Calculations with SevenNet at the SevenNet-0+D3(BJ) level have now been completed for 6 crystals of space group R3 that contain oxygen, and the table gives their elastic constant C33 and lattice parameter c.

```
crystal    C33 (GPa)  c (Å)
Al3InO6        320.8  13.34
ScGa2InO6      258.5  14.09
Sc3AlO6        255.3  13.89
Zn2SiSnO6      221.7  13.73
KLiTa2O6       221.5  13.94
Na2TaNbO6      192.5  13.76
```

Here, elastic constant C33 seems unrelated to lattice parameter c. Ranked by elastic constant C33, Al3InO6 stands at the top with 320.8 GPa and Na2TaNbO6 at the bottom with 192.5 GPa.